Band gaps across crystals of two elements

This table holds calculated values of band gaps for 6 crystals of two elements. The calculations used PBEsol+D3(BJ) and were run in VASP 6.6.1. Before these calculations, all structures were relaxed with a different method, HSE06. Unlike the other columns, the mean atomic mass comes from the formula and not from the calculations.

| crystal | structure | band gap (eV) | mean atomic mass (u) |
|---|---|---|---|
| BeO | P4_2/mnm | 7.2 | 13 |
| SiO2 | C222_1 | 5.6 | 20 |
| SiC | R3m | 1.9 | 20 |
| Mg3N2 | R-3c | 1.3 | 20 |
| Al4C3 | R-3m | 1.2 | 21 |
| GeSe2 | I-42d | 1.7 | 77 |

The table shows a tendency for the mean atomic mass to drop as the band gap rises. GeSe2 and Mg3N2 go against this tendency. GeSe2 has the larger band gap (1.7 eV against 1.3 eV), yet its mean atomic mass, 77 u, is higher than that of Mg3N2, 20 u. The band gap spans from 1.2 eV for Al4C3 to 7.2 eV for BeO.